Calculated maximum zone-centre phonon frequency without LO shift, maximum atomic spin moment and density for crystals of two elements

For 8 crystals of two elements, the maximum zone-centre phonon frequency without LO shift, maximum atomic spin moment and density given below were obtained from LDA calculations performed in Quantum ESPRESSO 7.5.

| crystal | structure | max. phonon at Γ, no LO shift (cm⁻¹) | max. spin moment of an atom (μB) | density (g/cm³) |
|---|---|---|---|---|
| VN | zinc blende | 572.2 | 0.000 | 5.2 |
| TiCo | CsCl type | 231.3 | 0.000 | 7.3 |
| MnFe | CsCl type | 247.1 | 1.649 | 8.9 |
| FeNi | CsCl type | 216.2 | 2.592 | 8.9 |
| Fe2Ni | I4/mmm | 317.1 | 2.297 | 9.0 |
| FePd | CsCl type | 187.0 | 2.959 | 10.3 |
| FePt | CsCl type | 170.1 | 2.893 | 15.7 |
| NiPt2 | fluorite | 289.7 | 0.670 | 16.8 |

For the majority of entries, a larger maximum atomic spin moment is accompanied by a lower maximum zone-centre phonon frequency without LO shift. The tendency does not hold for Fe2Ni relative to TiCo: with 2.297 μB against 0.000 μB, Fe2Ni has the larger maximum atomic spin moment, but its maximum zone-centre phonon frequency without LO shift of 317.1 cm⁻¹ is higher than that of TiCo, 231.3 cm⁻¹.